We calculated the densities of states near the Fermi level of 10 crystals of three elements with PBEsol+D3(BJ), running the calculations in VASP. The table gathers the results. Before these calculations, the crystal structures had been relaxed with a different method, PBEsol. Note the difference in origin: the mean atomic mass follows from the formula, not from the calculations.

| crystal | DOS within 0.2 eV of the Fermi level (states/eV per atom) | mean atomic mass (u) |
|---|---|---|
| NaZnSb (P4/nmm) | 0.109 | 70.04 |
| In2SbN (R3m) | 0.362 | 91.35 |
| Al3InCu2 (Fmm2) | 0.350 | 53.81 |
| LiZnSb (P4/nmm) | 0.078 | 64.69 |
| LiCdAg2 (Heusler) | 0.299 | 83.77 |
| SiGe2Pb (R3m) | 0.140 | 95.14 |
| GaBSb2 (R3m) | 0.073 | 81.01 |
| CaAl2Ga2 (Imm2) | 0.269 | 46.70 |
| ZnCuO2 (Pmma) | 0.349 | 40.23 |
| ZnInSb (P4/nmm) | 0.358 | 100.65 |

The highest density of states near the Fermi level belongs to In2SbN (0.362 states/eV per atom), the lowest to GaBSb2 (0.073 states/eV per atom). It is worth checking whether density of states near the Fermi level and mean atomic mass are related. In this table they show no clear connection.